Table of densities of states at the Fermi level for crystals of four elements

The table lists the densities of states at the Fermi level of 7 crystals of four elements, calculated with r2SCAN+rVV10 in VASP. The geometries come from a prior relaxation with PBE. The mean atomic mass is taken from the formulas. It is not an output of the calculations.

| crystal | structure | mean atomic mass (u) | DOS at the Fermi level (states/eV per atom) |
|---|---|---|---|
| LiMg2In2Ir3 | P-4m2 | 107.73 | 0.2 |
| TaWCN | P3m1 | 97.70 | 0.2 |
| TaMoCN | P3m1 | 75.73 | 0.2 |
| LiMg2In2Pd3 | P-4m2 | 75.56 | 0.3 |
| LiMg2In2Ni3 | P-4m2 | 57.66 | 0.5 |
| LiMg2Sc3In2 | P-4m2 | 52.51 | 0.7 |
| CdCuSn2O6 | R3 | 50.94 | 0.4 |

In most cases, the higher the mean atomic mass, the lower the density of states at the Fermi level. LiMg2In2Ni3 runs against this trend: its mean atomic mass is higher than that of CdCuSn2O6 (57.66 u against 50.94 u), yet its density of states at the Fermi level is higher (0.5 states/eV per atom against 0.4 states/eV per atom).